### Crystals that contain zirconium compared by band gaps

For 8 crystals that contain zirconium, the band gaps were calculated in VASP at the revTPSS level and are listed below. Structures used here had been relaxed beforehand with PBE. The mean atomic mass is not a calculated result. It follows directly from the formula.

| crystal | structure | band gap (eV) | mean atomic mass (u) |
|---|---|---|---|
| Zr3HfS8 | Pmm2 | 0.9 | 59 |
| ZrTiGe2 | R-3m | 0.0 | 71 |
| ZrTi3O8 | C222 | 2.3 | 30 |
| ZrHfN2 | P-6m2 | 0.0 | 74 |
| ZrTiO4 | P2_1/m | 2.9 | 34 |
| ZrTiPb2O6 | P4/mmm | 1.7 | 65 |
| ZrZnP | P-62m | 0.0 | 63 |
| Zr2TaNbSi4 | Pmmm | 0.0 | 71 |

The 3 crystals that contain oxygen have a mean band gap of 2.3 eV. The others average 0.2 eV. By and large, band gap decreases as mean atomic mass increases across these crystals. One exception: ZrTiO4 has the higher mean atomic mass (34 u against 30 u for ZrTi3O8), yet its band gap (2.9 eV) is larger than that of ZrTi3O8 (2.3 eV).